The surface energy, density of states near the Fermi level and mean nearest-neighbour distance shown here for 16 films with (001) faces come from PBE calculations run in the unnamed plane-wave code.

| crystal | crystal structure | film | surface energy (J/m²) | DOS within 0.2 eV of the Fermi level (states/eV per atom) | mean nearest-neighbour distance (Å) |
|---|---|---|---|---|---|
| W2MoSi6(001) | C2/m | 8.9 Å | 2.71 | 0.49 | 2.5315 |
| Ti2N(001) | rutile | 4.6 Å | 2.59 | 1.08 | 1.9652 |
| WP(001) | Pnma | 9.4 Å | 2.14 | 0.58 | 2.4575 |
| FeNi2(001) | I4/mmm | 10.6 Å | 2.10 | 0.91 | 2.4722 |
| NiPdSi2(001) | P2_1/m | 17.8 Å | 1.64 | 0.39 | 2.3360 |
| HfTiSi4(001) | C2/m | 14.5 Å | 1.49 | 0.24 | 2.5104 |
| PtSi(001) | Pnma | 9.0 Å | 1.45 | 0.43 | 2.4137 |
| Al2Cu2Pt(001) | C2/m | 8.9 Å | 1.44 | 0.32 | 2.4899 |
| NbC(001) | rock salt | 6.7 Å | 1.43 | 0.41 | 2.1703 |
| Cu5Au(001) | P2/m | 6.4 Å | 1.43 | 0.39 | 2.5902 |
| Ni3Sn2(001) | Pnma | 4.1 Å | 1.08 | 0.96 | 2.4998 |
| AlCu(001) | C2/m | 21.6 Å | 1.03 | 0.31 | 2.5241 |
| TiSe(001) | Pnma | 6.3 Å | 0.77 | 0.96 | 2.5599 |
| SrAg2Hg(001) | Cmcm | 3.8 Å | 0.64 | 0.52 | 2.9602 |
| In2Ni3Bi2(001) | C2/m | 10.5 Å | 0.51 | 0.52 | 2.6150 |
| S(001) | Cmmm | 10.3 Å | -0.05 | 0.52 | 2.3452 |

In this table, the mean nearest-neighbour distance and the density of states near the Fermi level don't seem to be related in any clear way. At 1.08 states/eV per atom, the density of states near the Fermi level of Ti2N(001) is the highest density of states near the Fermi level here. The lowest density of states near the Fermi level is that of HfTiSi4(001), at 0.24 states/eV per atom.